Calculated formation energy and band gap of crystals that contain yttrium

Using GPAW 26.7.0, the formation energy and band gap were calculated at the r2SCAN level for 11 crystals that contain yttrium, and the values are summarised in the following table.

| crystal | formation energy (eV/atom) | band gap (eV) |
|---|---|---|
| Y3InP4 (Pm-3m) | -1.391 | 0.000 |
| Y3InC (Pm-3m) | -0.745 | 0.000 |
| YP6 (Pm-3m) | 0.958 | 0.000 |
| YVNi2Sn2 (R3m) | -0.446 | 0.436 |
| YScAl2N4 (P4mm) | -1.521 | 0.642 |
| Y3ScAl2N6 (Pmmm) | -1.466 | 0.912 |
| Y2Sc3InN6 (C2/m) | -1.695 | 0.992 |
| YSc2In2N5 (Cmmm) | -1.175 | 1.046 |
| YScIn2N4 (C2/m) | -0.979 | 2.333 |
| YTaO4 (P-4m2) | -3.330 | 2.865 |
| LaYSc2O6 (P4/mmm) | -3.514 | 3.063 |

Crystals with a higher formation energy generally have a smaller band gap. This tendency is not without exceptions. YScIn2N4 has a higher formation energy than YScAl2N4 (-0.979 eV/atom against -1.521 eV/atom), yet its band gap is larger (2.333 eV against 0.642 eV).